## Calculated electron affinity, surface energy, mean nearest-neighbour distance and minimum direct gap of films that contain scandium

For 12 films that contain scandium, the table gives the electron affinity, surface energy, mean nearest-neighbour distance and minimum direct gap as we calculate them with r2SCAN, using VASP.

\begin{tabular}{lrrrrrr}
\hline
crystal & crystal structure & film & electron affinity (eV) & surface energy (J/m²) & mean nearest-neighbour distance (Å) & minimum direct gap (eV) \\
\hline
ScAsO4(110) & I4\_1/amd & 7.1 Å & 4.2 & 0.979 & 1.7705 & 4.0 \\
ScAlN2(110) & P4/mmm & 19.3 Å & 2.3 & 1.096 & 2.1105 & 1.4 \\
MgScGa(110) & half-Heusler & 9.0 Å & 3.7 & 1.148 & 2.7467 & 0.3 \\
Sc3InN4(100) & I4/mmm & 9.0 Å & 2.4 & 1.208 & 2.2104 & 1.7 \\
Sc4AlN5(010) & Immm & 8.9 Å & 3.0 & 1.240 & 2.1497 & 0.8 \\
Sc5InN6(100) & C2/m & 6.8 Å & 2.7 & 1.379 & 2.2237 & 1.2 \\
ScGaN2(10-10) & R-3m & 5.4 Å & 2.5 & 1.636 & 1.9311 & 1.2 \\
ScGaO3(001) & Pnma & 7.5 Å & 3.4 & 1.670 & 1.9654 & 3.4 \\
ScAlO3(11-20) & R-3 & 10.0 Å & 2.5 & 1.673 & 1.8967 & 4.1 \\
ScN(110) & zinc blende & 6.8 Å & 1.9 & 1.720 & 2.0415 & 2.1 \\
ScTaO4(010) & P-1 & 15.3 Å & 0.8 & 2.091 & 1.9715 & 2.9 \\
YSc4N5(100) & C2/m & 18.6 Å & 3.3 & 3.144 & 2.1749 & 0.6 \\
\hline
\end{tabular}

We see minimum direct gap and mean nearest-neighbour distance move in opposite directions in most rows: a crystal with a larger minimum direct gap usually has a smaller mean nearest-neighbour distance. The tendency does not hold for ScN(110) and ScGaN2(10-10). Although ScN(110) has the larger minimum direct gap of the two, 2.1 eV against 1.2 eV, its mean nearest-neighbour distance of 2.0415 Å is larger than the 1.9311 Å of ScGaN2(10-10).